None of the values below were measured. The surface energy and mean nearest-neighbour distance of these 13 films that contain sulfur were calculated with MACE-MPA-0 in MACE.

```
crystal,crystal structure,film,surface energy (J/m²),mean nearest-neighbour distance (Å)
SnPb4Te3S2(11-20),R-3m,6.6 Å,0.35,2.9272
SnPbTeS(11-20),R3m,4.4 Å,0.12,2.7547
Cd3Se2S(100),Imm2,8.6 Å,0.27,2.5710
ScS(110),rock salt,9.1 Å,0.87,2.5522
Mg2CdSeS2(010),Cmc2_1,3.6 Å,0.32,2.4218
Zn2CdSe2S(010),Cm,8.1 Å,0.28,2.4021
VTl2CS(11-20),P-6m2,5.2 Å,0.55,2.3523
PdPtS2(100),P2/m,15.3 Å,0.67,2.3261
Bi2SO2(100),I4/mmm,3.8 Å,0.31,2.2950
Zn4SeS3(010),Cm,3.9 Å,0.30,2.2945
Be3CdTe2S2(11-20),R3m,7.8 Å,0.21,2.2560
ScBS3(100),I-4m2,6.8 Å,0.37,2.0763
Zn3SO2(110),Cmc2_1,15.3 Å,0.50,2.0379
```

No clear pattern links mean nearest-neighbour distance and surface energy among these crystals. For surface energy, the 3 crystals that contain tellurium average 0.23 J/m², against 0.44 J/m² for the others.